Table contents: band gap and volume per atom of 12 crystals of space group Aem2, from PBEsol calculations performed with VASP. Mean atomic mass is determined by the formula and was not computed.

```
crystal       band gap (eV)  mean atomic mass (u)  volume per atom (Å³)
CdSnAs2                 0.0                    95                28.158
MgAg2GeSe4              0.0                    79                25.499
ZnCu2GeTe4              0.0                    97                26.819
Hf3TaSiGe               0.0                   136                17.741
GaInHgTe4               0.2                   128                32.654
CdAg2SiSe4              0.3                    84                25.042
ZnHg2PbTe4              0.4                   148                35.487
Al2Ga2SbAs2P            0.6                    62                23.540
In2CdSe4                0.7                    94                28.209
MgCdSe2                 1.4                    74                27.150
MgAg2SiS4               1.4                    50                21.087
GaH3NF3                 5.4                    18                 8.979
```

Mean band gap: 2.1 eV for the 3 crystals that contain gallium, 0.5 eV for the rest. Crystals with a larger band gap tend to have a lower mean atomic mass. For ZnHg2PbTe4 and MgAg2GeSe4 the trend does not hold: ZnHg2PbTe4 has the larger band gap (0.4 eV, 0.0 eV for MgAg2GeSe4), and its mean atomic mass of 148 u is higher than the 79 u of MgAg2GeSe4.

Measured band gaps are usually larger than those obtained with PBEsol. The synthesisability of these crystals is outside the scope of such calculations. Some have not been prepared and are known only theoretically.